This table summarises the density, band gap and mean nearest-neighbour distance of 15 crystals that contain oxygen. The values are not measured but were calculated with LDA in GPAW.

| crystal | structure | density (g/cm³) | band gap (eV) | mean nearest-neighbour distance (Å) |
|---|---|---|---|---|
| ZrSnPb2O6 | R3m | 8.776 | 2.95 | 2.091 |
| ScAuO2 | P6_3/mmc | 8.628 | 1.76 | 2.047 |
| LaYTa2O8 | C2 | 8.005 | 3.98 | 1.957 |
| HfTiO4 | P-42_1m | 7.223 | 2.37 | 1.957 |
| AlCu3Rh2O6 | C2/m | 6.695 | 0.99 | 1.859 |
| Sr2NbSnO6 | P4/mmm | 6.259 | 0.00 | 2.161 |
| LaYAl2O6 | P4/mmm | 6.200 | 3.12 | 1.991 |
| SrSiO3 | cubic perovskite | 5.674 | 3.19 | 1.966 |
| ZrSiGe2O8 | Cmm2 | 5.642 | 2.41 | 1.844 |
| Li2SbPO6 | R-3 | 5.078 | 2.71 | 1.773 |
| Mg3PbO4 | I4mm | 4.408 | 2.64 | 2.006 |
| MgZnO2 | Cmmm | 4.264 | 2.07 | 1.919 |
| Sc2AsPO8 | I-4m2 | 4.186 | 4.33 | 1.702 |
| WSiO4 | F-43m | 3.530 | 0.00 | 1.661 |
| BeO | wurtzite | 3.066 | 7.74 | 1.637 |

Within this set, the highest density belongs to ZrSnPb2O6 (8.776 g/cm³), while the lowest density is found for BeO (3.066 g/cm³). In general, the density increases with the mean nearest-neighbour distance, although the correspondence is not strict. Mg3PbO4 departs from this tendency. Its mean nearest-neighbour distance is larger than that of AlCu3Rh2O6 (2.006 Å against 1.859 Å), yet its density is lower (4.408 g/cm³ against 6.695 g/cm³).

Volumes calculated with LDA tend to be slightly smaller than measured ones, so the densities are correspondingly a little too high.